Here are the band gap, net spin moment per atom and maximum zone-centre phonon frequency without LO shift I calculated for 7 crystals of three elements, using PBE as implemented in VASP. The mean atomic mass in the table is not a result of the calculations but follows directly from the formula.

```
crystal            band gap (eV)  mean atomic mass (u)  net moment per atom (μB)  max. phonon at Γ, no LO shift (cm⁻¹)
TiCo2Mo (Heusler)          0.000                    65                      0.90                                 237.5
TiNbO4 (Cmmm)              0.000                    34                      0.07                                 628.3
IrSnO4 (Cmmm)              0.000                    62                      0.09                                 727.2
Zn2RhRu (Heusler)          0.000                    84                      0.23                                 224.2
MnAl2Ag (P4/mmm)           0.000                    54                      0.51                                 312.8
Co2IrRu (P4/mmm)           0.000                   103                      0.48                                 215.1
MnPbO4 (Cmmm)              0.000                    54                      0.50                                 637.6
```

The mean atomic mass tends to move opposite to the maximum zone-centre phonon frequency without LO shift, in the sense that crystals whose maximum zone-centre phonon frequency without LO shift is higher mostly have a lower mean atomic mass. An example that does not follow the pattern is IrSnO4, whose maximum zone-centre phonon frequency without LO shift of 727.2 cm⁻¹ exceeds the 628.3 cm⁻¹ of TiNbO4, while the mean atomic mass of IrSnO4 (62 u) is higher than that of TiNbO4 (34 u). IrSnO4 comes out with the highest maximum zone-centre phonon frequency without LO shift in the table (727.2 cm⁻¹), and Co2IrRu with the lowest maximum zone-centre phonon frequency without LO shift (215.1 cm⁻¹).